Crystals of space group P4_2/mnm and their density and birefringence

In this section we compare 6 crystals of space group P4_2/mnm. With LDA in VASP, we calculate their density and birefringence, which the table lists. We obtain the mean atomic mass from the formula, not from the calculations.

\begin{tabular}{lrrr}
\hline
crystal & density (g/cm³) & birefringence, extraordinary less ordinary index & mean atomic mass (u) \\
\hline
MgTe & 3.7 & 0.00 & 76 \\
BeO & 3.0 & -0.02 & 13 \\
HfO2 & 9.6 & 0.13 & 70 \\
MgO & 2.8 & -0.02 & 20 \\
SiO2 & 4.3 & 0.05 & 20 \\
TiO2 & 4.4 & 0.24 & 27 \\
\hline
\end{tabular}

Crystals with a higher density tend to have a higher birefringence as well. Compared with TiO2, HfO2 goes against the trend. It has a higher density, 9.6 g/cm³ instead of 4.4 g/cm³, and still its birefringence of 0.13 is lower than the 0.24 of TiO2.